### Crystals of space group R-3m compared by mean nearest-neighbour distance and band gap

Calculations with rVV10 in Quantum ESPRESSO supplied the mean nearest-neighbour distance and band gap for the 6 crystals of space group R-3m listed here. The mean atomic mass is included for reference. It depends only on the formula and not on any calculation.

| crystal | mean atomic mass (u) | mean nearest-neighbour distance (Å) | band gap (eV) |
|---|---|---|---|
| AlP | 28.98 | 2.3325 | 0.79 |
| InP | 72.90 | 2.4237 | 0.28 |
| GaP | 50.35 | 2.3231 | 0.76 |
| BP | 20.89 | 1.8792 | 0.90 |
| C | 12.01 | 1.4302 | 0.00 |
| AlCu | 45.26 | 2.6172 | 0.00 |

Among these crystals, AlCu has the largest mean nearest-neighbour distance, at 2.6172 Å, and C the smallest, at 1.4302 Å. Crystals with a larger mean nearest-neighbour distance tend, on the whole, to have a higher mean atomic mass as well. One departure from the rule concerns AlP and GaP. Although AlP has the larger mean nearest-neighbour distance (2.3325 Å, compared with 2.3231 Å), its mean atomic mass of 28.98 u is lower than the 50.35 u of GaP. Replacing one element by its heavier neighbours in the same group does not move the mean nearest-neighbour distance in a single direction: BP 1.8792 Å, AlP 2.3325 Å, GaP 2.3231 Å, InP 2.4237 Å.